Computed maximum zone-centre phonon frequency without LO shift and band gap for crystals that contain hafnium

I've put the maximum zone-centre phonon frequency without LO shift and band gap of 8 crystals that contain hafnium into the table below. The figures come from PBE calculations run in VASP.

| crystal | structure | max. phonon at Γ, no LO shift (cm⁻¹) | band gap (eV) |
|---|---|---|---|
| Hf3SiO8 | C2/m | 804.00 | 2.73 |
| CsScHf2O6 | P4/mmm | 838.31 | 1.72 |
| ZrHf3Se8 | P-4m2 | 227.76 | 0.21 |
| ZrHfN2 | C2/m | 508.08 | 0.00 |
| HfC | P3m1 | 910.49 | 0.00 |
| HfN | rock salt | 486.75 | 0.00 |
| Zr2HfAl | Heusler | 243.16 | 0.00 |
| HfCo3C2 | P6/mmm | 614.09 | 0.00 |

There is no obvious link between the maximum zone-centre phonon frequency without LO shift and the band gap here. Averaged over the 3 crystals that contain zirconium, the maximum zone-centre phonon frequency without LO shift is 326.33 cm⁻¹. For the others it is 730.73 cm⁻¹.